Each of the 10 point defects in crystals that contain gallium in the table has been treated with PBE+D3(BJ) in GPAW, and the change in volume per atom and distance to the site's neighbours given there are the results of these calculations.

\begin{tabular}{lrrrr}
\hline
crystal & crystal structure & defect & change in volume (\%) & mean distance to neighbours (Å) \\
\hline
GaInTeSe & R3m & 25\% Pb & 4.791 & 2.881 \\
Ga7InSe8 & Pm & 12.5\% Cl & -0.020 & 2.791 \\
Ga2In2Se3S & P3m1 & Br-doped, cell of 32 atoms & 1.695 & 2.785 \\
GaSBr & Pmmn & I-doped, cell of 24 atoms & 2.446 & 2.726 \\
GaTlSeS & P3m1 & Sb-doped, cell of 32 atoms & 0.385 & 2.610 \\
Ga4Te2SeS & P3m1 & 4.17\% Si & -0.585 & 2.546 \\
Ga2Tl2TeSe3 & P3m1 & Zn-doped, cell of 32 atoms & -2.025 & 2.526 \\
Ga8As7P & Pm & 12.5\% Ge & 1.160 & 2.499 \\
GaSe & P6\_3/mmc & As-doped, cell of 32 atoms & -0.658 & 2.424 \\
GaAlP2 & R3m & C-doped, +4.5\% biaxial strain in the (0001) plane, cell of 28 atoms & -2.105 & 2.075 \\
\hline
\end{tabular}

The largest change in volume per atom in the table, 4.791 %, belongs to GaInTeSe with 25% Pb, whereas C-doped GaAlP2 has the smallest, -2.105 %. A larger distance to the site's neighbours generally goes along with a larger change in volume per atom in this table. A comparison of Ga7InSe8 with 12.5% Cl with I-doped GaSBr runs the other way. With 2.791 Å against 2.726 Å, the distance to the site's neighbours of Ga7InSe8 with 12.5% Cl is larger, while its change in volume per atom, -0.020 % against 2.446 %, is smaller.